## Band gaps of crystals that contain tin

The following 7 crystals that contain tin are listed with their band gaps, as calculated with MGGAC in the program VASP. The crystal structures had been relaxed with PBEsol before these calculations. The mean atomic mass in the table is not a result of the calculations but follows directly from the chemical formula.

```
crystal            band gap (eV)  mean atomic mass (u)
Sc2CoSn (P4/mmm)            0.00                  66.9
HgSnSe (P4/nmm)             0.00                 132.8
BaSrSnO4 (Cmc2_1)           3.98                  58.2
Ba2SnO4 (I4/mmm)            3.98                  65.3
Ba3SrSn2O8 (Cm)             4.00                  61.8
BaSr3Sn2O8 (Cm)             4.03                  54.7
Sr2SnO4 (Cmce)              4.15                  51.1
```

As a rule, a larger band gap goes with a lower mean atomic mass, though the pattern is not strict. One counterexample is Ba3SrSn2O8, whose band gap of 4.00 eV is larger than that of BaSrSnO4 (3.98 eV), although its mean atomic mass, 61.8 u, is higher than the 58.2 u of BaSrSnO4. The 4 crystals that contain strontium have a mean band gap of 4.04 eV, compared with 1.33 eV for the others.